### Computed work function and density of states near the Fermi level for a set of films with (100) faces

Each of the 10 films with (100) faces in the table has its work function and density of states near the Fermi level from a calculation with r2SCAN, run in the unnamed code. The geometries are those obtained by relaxing each crystal with LDA.

```
crystal          crystal structure                   film  work function (eV)  DOS within 0.2 eV of the Fermi level (states/eV per atom)
TaNbN2(100)                   Imm2                  4.4 Å               4.093                                                      0.748
HfAl3(100)                  I4/mmm                  5.9 Å               4.430                                                      0.524
NiGe(100)                     Pnma                  7.9 Å               4.753                                                      0.531
Cu3Pt(100)                    P2/m                 12.6 Å               4.890                                                      0.397
ZrHfC(100)                  Pmn2_1                  5.0 Å               3.264                                                      0.648
Co3Pd2PtO6(100)               C2/m                 19.0 Å               5.427                                                      0.283
Ir5Ru(100)                    C2/m                  8.8 Å               5.449                                                      0.819
CoGe(100)                     C2/m                 16.9 Å               4.527                                                      0.569
SrLaCuO4(100)                 I4mm                  7.6 Å               3.718                                                      0.250
Mn2SO3(100)                      –  9 Å, S at the surface               6.113                                                      0.132
```

In this table, the density of states near the Fermi level and the work function show no clear relation. Ir5Ru(100) has the highest density of states near the Fermi level in the table, 0.819 states/eV per atom, and Mn2SO3(100) has the lowest, at 0.132 states/eV per atom.